This memo covers 8 sheets that contain copper. For each one the table gives band gap and energy above the bulk, as calculated with r2SCAN+D3(BJ) in GPAW.

| crystal | form | band gap (eV) | energy above the bulk (J/m²) |
|---|---|---|---|
| Cu2TeS | single layer | 0.00 | 0.64 |
| CuSnO2 | 3 layers | 0.00 | 0.34 |
| CuSe | 3 layers | 0.00 | 0.67 |
| CuTe | single layer | 0.00 | 0.46 |
| CuO2 | 4 layers | 0.00 | 0.63 |
| CuCl2 | 2 layers | 0.77 | 0.20 |
| Cu2WS4 | single layer | 1.76 | 0.35 |
| CuI | 2 layers | 2.35 | 0.30 |

Of all the crystals listed, CuSe has the highest energy above the bulk (0.67 J/m²) and CuCl2 the lowest (0.20 J/m²). In most cases a larger band gap goes along with a lower energy above the bulk. Cu2WS4 goes against this: its band gap is larger than that of CuSnO2 (1.76 eV against 0.00 eV), yet its energy above the bulk is higher (0.35 J/m² against 0.34 J/m²).